Computed Debye temperature, Young's modulus and volume per atom across crystals that contain antimony

Here are 15 crystals that contain antimony with their Debye temperature, Young's modulus and volume per atom, all calculated with GFN1-xTB in tblite.

| crystal | structure | elastic Debye temperature (K) | Young's modulus (GPa) | volume per atom (Å³) |
|---|---|---|---|---|
| B5SbP4 | Imm2 | 784 | 288.5 | 12.7 |
| B4SbAsP2 | R3m | 687 | 275.6 | 13.4 |
| Ir7Sb | Fm-3m | 337 | 327.1 | 14.2 |
| Al6SbAsP4 | C222 | 373 | 78.4 | 21.9 |
| Al6SbAs4P | Cm | 319 | 73.4 | 22.1 |
| Al3Ga3SbAs3P2 | Cm | 306 | 75.1 | 23.1 |
| Al2Ga2SbAsP2 | C2 | 321 | 79.9 | 23.1 |
| Al3GaSbAs3 | R3m | 274 | 63.8 | 23.2 |
| AlGa3SbP3 | R3m | 325 | 81.4 | 23.4 |
| Ga6In2SbAsP6 | P1 | 308 | 82.7 | 23.8 |
| Ga4SbAsP2 | Amm2 | 298 | 79.7 | 24.3 |
| Ga3InSbP3 | R3m | 287 | 75.2 | 24.4 |
| AlGa4SbAs4 | R3m | 259 | 65.7 | 24.5 |
| Ga4SbAs2P | Cm | 278 | 75.1 | 24.8 |
| Ga4SbAs3 | P6_3mc | 261 | 70.4 | 25.3 |

Of all the crystals here, B5SbP4 comes out with the highest Debye temperature (784 K), while AlGa4SbAs4 has the lowest (259 K). Crystals with a larger volume per atom mostly have a lower Debye temperature, though not without exception.

Against this tendency, Ga4SbAsP2 has a larger volume per atom than Al3GaSbAs3 (24.3 Å³ against 23.2 Å³) and yet a higher Debye temperature (298 K against 274 K). Averaged over the crystals that contain gallium, 10 in all, the Debye temperature is 292 K. For the rest it is 500 K.